Listed here are mean nearest-neighbour distance and shear modulus for 8 crystals that contain silver. They were obtained from calculations with VASP 6.6.1 at the BEEF-vdW level.

| crystal | structure | mean nearest-neighbour distance (Å) | shear modulus (GPa) |
|---|---|---|---|
| AgHgSCl | Pmma | 2.5477 | 4.9 |
| InTlAg2S4 | I-4 | 2.5523 | 12.9 |
| AlAgTe2 | I-42d | 2.7127 | 15.2 |
| Al2CuAgTe4 | I-4 | 2.6796 | 18.7 |
| TlAgS2 | I-42d | 2.6025 | 11.8 |
| InAgS2 | I-42d | 2.5393 | 14.0 |
| Al4Co2AgRu | I4/mmm | 2.5072 | 85.9 |
| Mg2AlAgSe4 | I-42m | 2.5048 | 16.8 |

Sorting the crystals by shear modulus gives no systematic ordering of the mean nearest-neighbour distance. In this table the shear modulus is highest for Al4Co2AgRu and lowest for AgHgSCl, with values of 85.9 GPa and 4.9 GPa. A mean shear modulus of 10.9 GPa is found for the 4 crystals that contain sulfur, and one of 34.1 GPa for the rest.